**Computed values of minimum direct gap and effective hole mass across crystals that contain magnesium**

Calculations with LAK in VASP 6.6.1 were carried out for 7 crystals that contain magnesium. The table gives the resulting minimum direct gap and effective hole mass. Prior to these calculations, all structures were relaxed with HSE06.

```
crystal,structure,minimum direct gap (eV),hole mass (mₑ)
MgAlNO,Pmc2_1,4.24,1.514
Mg5HgSe2S4,P3m1,1.89,0.551
Mg3Hg2Se5,I-4m2,1.18,0.455
MgSiP2,I-42d,2.00,0.406
MgZn2P2,P-3m1,2.10,0.355
MgSn2Pb2Se5,Imm2,0.72,0.208
MgHg2PbTe4,R3m,0.44,0.187
```

There is a general tendency for the effective hole mass to be larger in crystals with a larger minimum direct gap. The tendency does not hold for MgZn2P2 and Mg5HgSe2S4: with 2.10 eV the minimum direct gap of MgZn2P2 is larger than the 1.89 eV of Mg5HgSe2S4, while the effective hole mass of MgZn2P2, 0.355 mₑ, is smaller than that of Mg5HgSe2S4, 0.551 mₑ. Dividing the table into the 3 crystals that contain mercury and the remainder gives mean minimum direct gaps of 1.17 eV and 2.27 eV, respectively.